The table below lists the change in volume per atom, distance to the site's neighbours and maximum gap near the Fermi level of 7 indium-doped crystals, calculated with r2SCAN+rVV10 in the unnamed plane-wave code.

| crystal | crystal structure | defect | change in volume (%) | mean distance to neighbours (Å) | max. gap near the Fermi level (eV) |
|---|---|---|---|---|---|
| PdS | P4_2/m | In-doped, cell of 32 atoms | 2.218 | 2.5678 | 0.24 |
| BP | zinc blende | In-doped, cell of 54 atoms | 3.732 | 2.3054 | 1.10 |
| TiZnO3 | R3c | In-doped, cell of 40 atoms | 1.391 | 2.1656 | 3.12 |
| Mg3BN3 | P6_3/mmc | In-doped, cell of 56 atoms | 2.384 | 1.9203 | 1.58 |
| ZnSiN2 | Pna2_1 | In-doped, cell of 32 atoms | 3.789 | 2.0757 | 3.11 |
| CuSbS2 | Pnma | In-doped, cell of 32 atoms | −0.542 | 2.5260 | 0.55 |
| BiFeO3 | R3c | In-doped, cell of 40 atoms | 2.248 | 2.1421 | 1.82 |

The maximum gap near the Fermi level ranges from 0.24 eV for In-doped PdS up to 3.12 eV for In-doped TiZnO3. We can see a general tendency here: where the maximum gap near the Fermi level is larger, the distance to the site's neighbours is mostly smaller. The tendency does not hold for In-doped TiZnO3 and In-doped Mg3BN3. With a larger maximum gap near the Fermi level (3.12 eV against 1.58 eV), In-doped TiZnO3 still has a larger distance to the site's neighbours (2.1656 Å against 1.9203 Å).